For 10 single layers that contain oxygen I computed the band gap, electron affinity and ionisation energy with HSE06@PBE in GPAW 26.7.0, and the results are collected in the table below. Before these calculations, all structures had been relaxed with PBEsol.

| crystal | band gap (eV) | electron affinity (eV) | ionisation energy (eV) |
|---|---|---|---|
| HfSnO3 | 4.658 | 1.5 | 6.188 |
| SnSiO3 | 4.701 | 1.6 | 6.330 |
| AlHSO | 4.593 | 1.8 | 6.373 |
| PdSeO3 | 2.749 | 3.7 | 6.452 |
| W3MoO8 | 2.073 | 4.7 | 6.782 |
| Sb2BrClO2 | 2.775 | 4.5 | 7.234 |
| HfO2 | 6.824 | 2.3 | 9.113 |
| ZnSeO4 | 3.374 | 6.0 | 9.408 |
| SnO2 | 4.386 | 5.3 | 9.697 |
| ZrMo2O8 | 5.099 | 4.9 | 9.990 |

As a rough rule in this table, the electron affinity is larger for crystals whose ionisation energy is higher, although not every pair follows it. One pair that goes against the trend is HfO2 and W3MoO8. The ionisation energy is 9.113 eV for HfO2 and 6.782 eV for W3MoO8, while the electron affinity is 2.3 eV and 4.7 eV, so the electron affinity of HfO2 is smaller despite its higher ionisation energy. AlHSO and PdSeO3 are close in ionisation energy (6.373 eV compared with 6.452 eV) while their electron affinity values, 1.8 eV and 3.7 eV, are well apart.